The table below lists the Poisson's ratio and Young's modulus of 7 crystals of space group Imm2 that contain arsenic. All values were calculated with MACE-MPA-0 in MACE.

| crystal | Poisson's ratio | Young's modulus (GPa) |
|---|---|---|
| Al3Ga2AsN4 | 0.30 | 169.51 |
| In3SbAs2 | 0.33 | 47.19 |
| Al2GaSb2As | 0.29 | 69.36 |
| Al3In2As3P2 | 0.31 | 85.76 |
| Al3Ga2Sb4As | 0.29 | 67.72 |
| Al3AsP2 | 0.30 | 110.41 |
| Ti2AlAs | 0.34 | 131.06 |

Sorting the crystals by Poisson's ratio did not bring them into any recognisable order of Young's modulus. Splitting the table into the 3 crystals that contain gallium and the rest gave a mean Poisson's ratio of 0.29 for the first group and 0.32 for the second.